We calculated the shear modulus, elastic constant C12, Poisson's ratio and lattice parameter a of 6 crystals of space group Pm-3 that contain molybdenum with PET-MAD-S 1.6 in UPET. The results are collected in the table below.

```
crystal  shear modulus (GPa)  C12 (GPa)  Poisson's ratio   a (Å)
AlMo6Ge               124.81       85.8            0.229  4.9465
AlGaMo6               119.15       78.6            0.232  4.9488
IrMo7                  98.76      113.7            0.301  4.9914
Al7Mo                  63.27       43.0            0.266  5.0077
AlMo6Sn               117.57       93.4            0.245  5.0287
Nb7Mo                  48.94       95.0            0.342  5.2378
```

Nb7Mo has the highest Poisson's ratio, 0.342. AlMo6Ge has the lowest, 0.229. In general, the Poisson's ratio is lower where the shear modulus is higher, although there are exceptions. IrMo7 and Al7Mo do not follow this tendency. IrMo7 has the higher shear modulus (98.76 GPa against 63.27 GPa), but its Poisson's ratio is higher (0.301 against 0.266).